**Calculated ionisation energy, electron affinity and minimum direct gap of films with (001) faces**

This table gives the ionisation energy, electron affinity and minimum direct gap of 15 films with (001) faces, as obtained from HSE06@PBE calculations carried out in GPAW 26.7.0. We did not relax the structures again. They had already been relaxed with PBEsol.

| crystal | crystal structure | film | ionisation energy (eV) | electron affinity (eV) | minimum direct gap (eV) |
|---|---|---|---|---|---|
| PbTe(001) | rock salt | 6.4 Å | 4.6 | 3.1 | 1.5 |
| LiMgN(001) | Pnma | 12.5 Å | 3.6 | 2.3 | 1.5 |
| Ge(001) | P4_32_12 | 10.5 Å, H-capped | 5.3 | 3.6 | 1.8 |
| InSe(001) | Pnnm | 8.3 Å | 5.7 | 3.9 | 1.9 |
| SnO2(001) | rutile | 4.8 Å | 7.6 | 5.6 | 2.3 |
| NaLaO2(001) | I4_1/amd | 8.5 Å | 4.4 | 1.1 | 3.3 |
| SrS(001) | rock salt | 17.9 Å | 5.3 | 1.8 | 3.5 |
| GeO2(001) | P4_12_12 | 7.2 Å | 9.4 | 5.6 | 3.8 |
| CaO(001) | rock salt | 9.6 Å | 5.3 | 1.0 | 4.3 |
| Li3Ag2Br5(001) | – | 14 Å, Ag at the surface | 5.7 | 3.4 | 4.3 |
| MgGeO3(001) | C2/m | 18.7 Å | 7.8 | 3.4 | 4.4 |
| TaAlO4(001) | P2/c | 4.9 Å | 8.0 | 3.4 | 4.6 |
| HfGeO4(001) | I4_1/a | 10.4 Å | 8.9 | 3.2 | 5.8 |
| ZrSiO4(001) | – | 13 Å, O at the surface | 8.7 | 2.4 | 6.3 |
| RbLiF2(001) | C2/c | 3.9 Å | 7.8 | 0.9 | 7.0 |

In most cases, a larger minimum direct gap goes together with a higher ionisation energy. A comparison of RbLiF2(001) with GeO2(001) runs against this tendency: RbLiF2(001) has a larger minimum direct gap (7.0 eV against 3.8 eV), and yet its ionisation energy, 7.8 eV, is lower than the 9.4 eV of GeO2(001).